We calculated the minimum direct gaps of 12 crystals of space group P-1 with rVV10, running the calculations in Quantum ESPRESSO. The table gathers the results. The mean atomic mass was not calculated in the usual sense. You can get it from the formula alone.

```
crystal          minimum direct gap (eV)  mean atomic mass (u)
PH13C16O2                          1.160                   8.4
HgH4C3Br2N                         2.309                  37.7
GeSnBi4Te8                         0.412                 146.3
HgH4C3NCl2                         2.583                  29.6
H15C14SO                           0.738                   7.5
H2C11OF4                           1.900                  12.6
HgH4C3NF2                          2.205                  26.6
C4S3F4                             1.877                  20.0
C4S3Cl4                            1.593                  26.0
SnH22C16Br6N2F2                    1.758                  17.9
C4S3Br4                            1.113                  42.2
H11C23S2O2F5                       1.572                  11.1
```

The largest minimum direct gap belongs to HgH4C3NCl2 (2.583 eV), the smallest to GeSnBi4Te8 (0.412 eV). The mean atomic mass and the minimum direct gap do not follow each other in any clear way across these crystals. In C4S3F4 1.877 eV, C4S3Cl4 1.593 eV, C4S3Br4 1.113 eV, a single element is replaced by the next one down its group each time, and the minimum direct gap goes down with each replacement.